Poisson's ratio, shear modulus and longitudinal speed of sound of crystals of space group Pmn2_1

The Poisson's ratio, shear modulus and longitudinal speed of sound given here for 18 crystals of space group Pmn2_1 were obtained by calculation, with PET-OMat-S as the method and UPET 0.3.1 as the code.

<table>
<tr><th>crystal</th><th>Poisson's ratio</th><th>shear modulus (GPa)</th><th>longitudinal speed of sound (km/s)</th></tr>
<tr><td>ScTaRu2Si2</td><td>0.31</td><td>83.8</td><td>5.920</td></tr>
<tr><td>Hf3MoN4</td><td>0.24</td><td>169.6</td><td>6.282</td></tr>
<tr><td>TaNiSi2</td><td>0.37</td><td>52.1</td><td>5.204</td></tr>
<tr><td>NiAg2Sn</td><td>0.41</td><td>19.0</td><td>3.579</td></tr>
<tr><td>CoNiB2</td><td>0.31</td><td>121.8</td><td>7.737</td></tr>
<tr><td>PdPtSi2</td><td>0.32</td><td>64.9</td><td>5.001</td></tr>
<tr><td>Cu2PdSn</td><td>0.36</td><td>37.7</td><td>4.225</td></tr>
<tr><td>Ga2SbAs</td><td>0.23</td><td>33.0</td><td>4.268</td></tr>
<tr><td>NiIrSiGe</td><td>0.31</td><td>70.3</td><td>5.039</td></tr>
<tr><td>FeNiGe2</td><td>0.30</td><td>64.9</td><td>5.287</td></tr>
<tr><td>K2Na2PCl</td><td>0.28</td><td>6.7</td><td>3.540</td></tr>
<tr><td>Al2SbAs</td><td>0.25</td><td>33.8</td><td>5.111</td></tr>
<tr><td>ScTaGa2</td><td>0.28</td><td>58.5</td><td>4.792</td></tr>
<tr><td>TiTaO4</td><td>0.30</td><td>83.7</td><td>6.458</td></tr>
<tr><td>In2SbAs</td><td>0.28</td><td>22.0</td><td>3.651</td></tr>
<tr><td>RuSbAs</td><td>0.25</td><td>77.9</td><td>5.208</td></tr>
<tr><td>Pd2SiGe</td><td>0.35</td><td>45.1</td><td>4.861</td></tr>
<tr><td>AuPdGe2</td><td>0.39</td><td>23.9</td><td>3.544</td></tr>
</table>

Among all entries, CoNiB2 shows the highest longitudinal speed of sound and K2Na2PCl the lowest longitudinal speed of sound, with values of 7.737 km/s and 3.540 km/s respectively. Across the table, crystals with a higher longitudinal speed of sound mostly have a higher shear modulus as well, although the link is not strict. Not every pair fits the tendency. The longitudinal speed of sound of Al2SbAs (5.111 km/s) is higher than that of ScTaGa2 (4.792 km/s), but the shear modulus of Al2SbAs, 33.8 GPa, is lower than the 58.5 GPa found for ScTaGa2. The series Al2SbAs 5.111 km/s, Ga2SbAs 4.268 km/s, In2SbAs 3.651 km/s differs in a single element that descends one group, and along it the longitudinal speed of sound goes down each time.